### Maximum shift of a host atom and gap between filled and empty levels across niobium vacancies in crystals that contain oxygen

Here are 6 niobium vacancies in crystals that contain oxygen with their maximum shift of a host atom and gap between filled and empty levels. These values come from PBEsol calculations run in the unnamed plane-wave code.

| crystal | crystal structure | defect | max. shift of a host atom (Å) | gap between filled and empty levels (eV) |
|---|---|---|---|---|
| Y2TaNbO8 | C2 | Nb vacancy, cell of 47 atoms | 0.381 | 0.262 |
| YNbO4 | P2/c | Nb vacancy, cell of 23 atoms | 0.658 | 0.000 |
| LaYNb2O8 | C2 | Nb vacancy (site 2 of 2), cell of 23 atoms | 1.861 | 0.566 |
| Li2TaNbO6 | R3 | Nb vacancy, cell of 39 atoms | 0.684 | 0.000 |
| Nb2O5 | – | Nb vacancy (5-fold site), sheet, cell of 27 atoms | 2.228 | 0.021 |
| NbAlO4 | Pnc2 | Nb vacancy, cell of 47 atoms | 0.526 | 0.000 |

There is no clear trend linking maximum shift of a host atom and gap between filled and empty levels among the entries here. If you take the 3 entries that contain yttrium, their gap between filled and empty levels averages 0.276 eV. For the others the average is 0.007 eV.